**Calculated values of density, formation energy, mean nearest-neighbour distance and maximum atomic spin moment for crystals that contain chromium**

The following table reports calculated density, formation energy, mean nearest-neighbour distance and maximum atomic spin moment for 14 crystals that contain chromium, obtained with PBEsol in VASP.

| crystal | density (g/cm³) | formation energy (eV/atom) | mean nearest-neighbour distance (Å) | max. spin moment of an atom (μB) |
|---|---|---|---|---|
| CrSe (zinc blende) | 4.651 | −0.0134 | 2.476 | 3.73 |
| KCrCl3 (cubic perovskite) | 2.834 | −1.3881 | 2.638 | 3.63 |
| CrFe2O4 (Imma) | 5.388 | −1.5366 | 1.920 | 3.44 |
| CrHSe2 (Cmcm) | 4.827 | −0.2550 | 2.124 | 2.94 |
| Cr2AlSbSe6 (R3) | 5.269 | −0.4760 | 2.535 | 2.90 |
| CaCr4CoO8 (F-43m) | 4.738 | −1.9474 | 1.983 | 2.85 |
| NaCrO2 (C2/m) | 4.444 | −1.9626 | 2.084 | 2.68 |
| Cr6Sb5P (R32) | 7.312 | 0.0665 | 2.462 | 2.32 |
| TiCrN2 (P3m1) | 5.985 | −1.2467 | 2.052 | 2.21 |
| CrO2 (fluorite) | 5.534 | −1.7431 | 2.015 | 2.15 |
| Cr4CN3 (Pm-3m) | 6.592 | −0.3548 | 2.021 | 1.90 |
| TaNbCr4C6 (Pmmm) | 8.219 | −0.0894 | 2.060 | 1.41 |
| CrFeN2 (P-4m2) | 5.921 | −0.4268 | 1.836 | 0.84 |
| Nb2CrFe (P4/mmm) | 8.701 | −0.0466 | 2.629 | 0.55 |

The largest maximum atomic spin moment in the table belongs to CrSe (3.73 μB) and the smallest maximum atomic spin moment to Nb2CrFe (0.55 μB). A higher density is, for most of the crystals, accompanied by a smaller maximum atomic spin moment. For CrFe2O4 and NaCrO2 the trend is reversed: CrFe2O4 has the higher density of the two (5.388 g/cm³ against 4.444 g/cm³), while its maximum atomic spin moment is larger (3.44 μB against 2.68 μB). The 3 crystals that contain selenium have a mean maximum atomic spin moment of 3.19 μB, compared with 2.18 μB for the remaining crystals. TiCrN2 and CrFeN2 have nearly the same density (5.985 g/cm³ and 5.921 g/cm³) but clearly different values of the maximum atomic spin moment (2.21 μB and 0.84 μB).